Surface energy and density of states near the Fermi level of films that contain germanium: calculated values

The table lists the surface energy and density of states near the Fermi level of 11 films that contain germanium, as calculated at the PBE level with Quantum ESPRESSO.

| crystal | crystal structure | film | surface energy (J/m²) | DOS within 0.2 eV of the Fermi level (states/eV per atom) |
|---|---|---|---|---|
| CoGe(100) | C2/m | 5.8 Å | 1.69 | 0.88 |
| MnCoGe(11-20) | P6_3/mmc | 4.1 Å | 1.51 | 0.82 |
| LaCo2SiGe(100) | I4mm | 6.0 Å | 1.57 | 0.80 |
| ZrHfGe2(100) | Pmmn | 6.0 Å | 1.61 | 0.75 |
| CoPdSiGe(110) | P4mm | 9.3 Å | 0.86 | 0.65 |
| ScAuGe(100) | P4/nmm | 4.8 Å | 0.66 | 0.65 |
| WSiGe(001) | Cmcm | 7.0 Å | 1.85 | 0.61 |
| TaWSi2Ge2(100) | C2/m | 12.3 Å | 1.70 | 0.56 |
| Ni2Ge(001) | Pnma | 14.5 Å | 1.55 | 0.55 |
| ZrSiGe(010) | Fdd2 | 11.4 Å | 1.57 | 0.53 |
| Ge3Sn4(001) | C2/m | 18.5 Å | 0.29 | 0.49 |

The density of states near the Fermi level and the surface energy appear to be unrelated within this set. The extremes of the density of states near the Fermi level are given by CoGe(100) with 0.88 states/eV per atom at the upper end and by Ge3Sn4(001) with 0.49 states/eV per atom at the lower end.